Crystals of space group Cm compared by density, formation energy and mean nearest-neighbour distance

This table summarises the density, formation energy and mean nearest-neighbour distance of 11 crystals of space group Cm. The values are not measured but were calculated with PBE in Quantum ESPRESSO 7.5. It should be kept in mind that the mean atomic mass is determined by the formula, not by the calculations.

```
crystal       density (g/cm³)  formation energy (eV/atom)  mean nearest-neighbour distance (Å)  mean atomic mass (u)
Al2BSbAs2                4.25                     −0.0472                               2.2835                    56
CdRh2Ge2Pb               9.92                     −0.1337                               2.6799                   112
Ta2WMo3C6               11.69                     −0.1358                               2.1598                    75
Hg2SeS                   7.37                     −0.1570                               2.6283                   128
Al2Ga2InAs5              4.59                     −0.3744                               2.4979                    68
Cd8Te3Se5                5.42                     −0.5569                               2.7194                   105
Al4AsP3                  2.66                     −0.5949                               2.3925                    34
NaLiSi2Ge2N6             3.86                     −0.6355                               1.8310                    26
Ti7NiSi8                 4.36                     −0.6382                               2.4651                    39
MgZn2Cd2CoO6             5.42                     −1.3146                               2.0191                    45
MgZn4CdO6                5.26                     −1.5340                               2.0108                    41
```

As a rule, though with some exceptions, the crystals with a higher mean atomic mass are also those with a higher density. One departure concerns Al2BSbAs2 and MgZn4CdO6. With a mean atomic mass of 56 u, Al2BSbAs2 exceeds MgZn4CdO6 (41 u), while its density, at 4.25 g/cm³, is lower than that of MgZn4CdO6, at 5.26 g/cm³. Although the atoms of Al2BSbAs2 are heavier, it is the less dense of the two, because they occupy more room: 21.90 Å³ per atom against 13.00 Å³ for MgZn4CdO6. Since density is the mean atomic mass divided by the volume per atom, this accounts for the difference entirely. The mean density is 3.83 g/cm³ among the 3 crystals that contain arsenic and 6.66 g/cm³ among those that do not. Within this set, the highest density belongs to Ta2WMo3C6 (11.69 g/cm³), while the lowest density is found for Al4AsP3 (2.66 g/cm³).